Computed electronic permittivity and band gap of crystals that contain silicon

The electronic permittivity and band gap of 6 crystals that contain silicon were calculated with PBE+D3 in Quantum ESPRESSO and are gathered in the table that follows. Atomic positions and cells were taken from a prior relaxation with PBE. The column of mean atomic masses is derived from the formulas and is independent of the calculations.

| crystal | structure | electronic relative permittivity | mean atomic mass (u) | band gap (eV) |
|---|---|---|---|---|
| SiO2 | I4_1/amd | 3.3 | 20 | 5.83 |
| Si3N4 | P6_3/m | 4.3 | 20 | 4.26 |
| Si3N4 | I-43d | 4.7 | 20 | 4.05 |
| SiC | zinc blende | 7.0 | 20 | 1.38 |
| SiC | wurtzite | 7.1 | 20 | 2.31 |
| SiC | P3m1 | 7.1 | 20 | 1.76 |

On the whole, the band gap runs against the electronic permittivity. Where the electronic permittivity is higher, the band gap is usually smaller. Compare SiC (wurtzite) with SiC (zinc blende). The former has the higher electronic permittivity, 7.1 against 7.0, but its band gap is larger, 2.31 eV against 1.38 eV. A mean band gap of 1.82 eV is found for the 3 crystals that contain carbon, compared with 4.71 eV for all other entries.